## Density of states near the Fermi level, Fermi velocity, volume per atom and density for a set of crystals that contain ruthenium

The following values of the density of states near the Fermi level, Fermi velocity, volume per atom and density refer to 7 crystals that contain ruthenium and were obtained from LDA+SOC calculations performed with VASP.

\begin{tabular}{lrrrr}
\hline
crystal & DOS within 0.2 eV of the Fermi level (states/eV per atom) & mean Fermi velocity (×10⁵ m/s) & volume per atom (Å³) & density (g/cm³) \\
\hline
RhRu (WC type) & 1.0 & 4.7 & 13.16 & 12.87 \\
TiRu (CsCl type) & 0.3 & 7.0 & 13.82 & 8.95 \\
AlRu (CsCl type) & 0.7 & 5.8 & 12.98 & 8.19 \\
TaRu (CsCl type) & 1.4 & 3.3 & 15.24 & 15.37 \\
PtRu (WC type) & 1.3 & 3.6 & 14.01 & 17.55 \\
NbRu (CsCl type) & 1.5 & 3.3 & 15.35 & 10.49 \\
IrRu (WC type) & 0.9 & 5.4 & 13.55 & 17.97 \\
\hline
\end{tabular}

A tendency can be seen for the density of states near the Fermi level to be higher in those crystals whose volume per atom is larger. TiRu and RhRu illustrate that the relation is not strict: TiRu has the larger volume per atom of the two (13.82 Å³ against 13.16 Å³), yet the lower density of states near the Fermi level (0.3 states/eV per atom against 1.0 states/eV per atom). Of all entries, the volume per atom is largest for NbRu and smallest for AlRu, the values being 15.35 Å³ and 12.98 Å³ respectively.